# Crystals that contain aluminium and their calculated densities of states near the Fermi level

This table gives the densities of states near the Fermi level of 16 crystals that contain aluminium, as obtained from PBE calculations carried out in Quantum ESPRESSO 7.5. Unlike the other columns, the mean atomic mass does not come from the calculations but simply from the formula. The calculations do not establish that every crystal listed can be made, and some of them exist only on paper.

| crystal | DOS within 0.2 eV of the Fermi level (states/eV per atom) | mean atomic mass (u) |
|---|---|---|
| Al2Ir (P4/mmm) | 0.33 | 82.06 |
| Al2GaSb2N (P3m1) | 0.20 | 63.54 |
| AlCo (Pmm2) | 0.78 | 42.96 |
| SrAl2In2 (Imm2) | 0.27 | 74.24 |
| AlCoMo (P31m) | 0.85 | 60.62 |
| Ti4AlCN4 (R3m) | 0.32 | 28.65 |
| LaAlGaAu3 (P2/m) | 0.45 | 137.75 |
| Ti3Al2Ga (P2/m) | 0.86 | 44.55 |
| AlIn3Bi2Sb2 (Fmm2) | 0.30 | 129.12 |
| AlAu (P2_1/m) | 0.24 | 111.98 |
| AlFeBi2O6 (P4/mmm) | 0.33 | 59.68 |
| Al7Pt (R-3m) | 0.37 | 47.99 |
| LaTiAl2O6 (P4/mmm) | 0.19 | 33.67 |
| AlRuN (P4/nmm) | 0.37 | 47.35 |
| AlInCuO4 (R3m) | 0.41 | 38.48 |
| AlInAs2N4 (P-4m2) | 0.29 | 43.46 |

The density of states near the Fermi level ranges from 0.19 states/eV per atom for LaTiAl2O6 to 0.86 states/eV per atom for Ti3Al2Ga. The mean atomic mass does not follow the density of states near the Fermi level in any obvious way here.